# Table of ionisation energy and surface energy for films with (110) faces

Listed here are the ionisation energy and surface energy of 13 films with (110) faces. Each value was computed with PBEsol in Quantum ESPRESSO 7.5.

| crystal | crystal structure | film | ionisation energy (eV) | surface energy (J/m²) |
|---|---|---|---|---|
| AlN(110) | zinc blende | 10.8 Å | 5.6 | 2.432 |
| HfPtGe(110) | half-Heusler | 10.8 Å | 4.3 | 2.182 |
| TaNO(110) | P2_1/c | 7.0 Å | 5.4 | 1.808 |
| BAs(110) | zinc blende | 16.9 Å | 5.1 | 1.709 |
| Al2O3(110) | C2/m | 5.7 Å | 7.3 | 1.567 |
| Ge2N2O(110) | Cmc2_1 | 4.9 Å | 6.7 | 1.357 |
| ScAsO4(110) | I4_1/amd | 9.5 Å | 7.9 | 0.820 |
| InAs(110) | zinc blende | 10.7 Å | 4.9 | 0.550 |
| AgCl(110) | rock salt | 15.4 Å | 5.5 | 0.378 |
| ZnTe(110) | zinc blende | 6.4 Å | 5.2 | 0.360 |
| CdTe(110) | zinc blende | 6.9 Å | 5.2 | 0.292 |
| ZnCd2Te3(110) | Cmc2_1 | 8.8 Å | 5.4 | 0.247 |
| Cs2PdF6(110) | Fm-3m | 9.5 Å | 7.1 | 0.146 |

The surface energy ranges from 0.146 J/m² for Cs2PdF6(110) to 2.432 J/m² for AlN(110). No clear link between ionisation energy and surface energy appears in these data. AlN(110) and AgCl(110) nearly match in ionisation energy, at 5.6 eV and 5.5 eV. They differ clearly in surface energy, at 2.432 J/m² and 0.378 J/m².